In this table you will find 13 point defects in crystals that contain copper. I computed their change in volume per atom and distance to the site's neighbours with PET-OMAD-S, running UPET 0.3.1.

| crystal | crystal structure | defect | change in volume (%) | mean distance to neighbours (Å) |
|---|---|---|---|---|
| Li2Cu2TeSe | P4mm | Br-doped, cell of 24 atoms | 0.325 | 2.8917 |
| Cu3Ag3Sn2 | Pm | 25% In | -0.599 | 2.8684 |
| CuAu5Sn6 | P-3m1 | 6.67% Pd | -0.874 | 2.7732 |
| Al3Cu2Ir | Cmmm | Ge-doped, cell of 24 atoms | 0.648 | 2.7690 |
| Zr2CuSb3 | P-4m2 | 8.33% Si | -0.777 | 2.7351 |
| TiZnNiCu | P4mm | 12.5% Fe | -0.221 | 2.7083 |
| TiAl2NiCu4 | Pmmm | 25% Ge, +1% biaxial strain in the (010) plane | 0.487 | 2.6616 |
| Cu | fcc | Pt-doped, cell of 27 atoms | 1.446 | 2.5664 |
| ZnCu2GeSe4 | I-4 | Ag-doped, cell of 32 atoms | 1.562 | 2.5587 |
| LaCu2Si2 | I4/mmm | 25% Pd | 1.984 | 2.4483 |
| Cu2O | Pn-3m | Cl-doped, cell of 24 atoms | 6.436 | 2.1645 |
| AlCuSn2O6 | R3 | Zn-doped, cell of 40 atoms | 1.244 | 2.1050 |
| Cu2S3O12 | R-3 | Zn-doped, cell of 34 atoms | 0.334 | 2.0644 |

If I compare two crystals from the table, the one with the larger change in volume per atom more often than not has the smaller distance to the site's neighbours. I would point to Pt-doped Cu and Zn-doped Cu2S3O12 as a case that goes against this. Although Pt-doped Cu has the larger change in volume per atom (1.446 %, compared with 0.334 %), its distance to the site's neighbours (2.5664 Å) is larger than that of Zn-doped Cu2S3O12 (2.0644 Å). The distance to the site's neighbours ranges from 2.0644 Å for Zn-doped Cu2S3O12 up to 2.8917 Å for Br-doped Li2Cu2TeSe. If I average the distance to the site's neighbours over the 3 crystals that contain oxygen, I get 2.1113 Å. For the rest the mean is 2.6981 Å.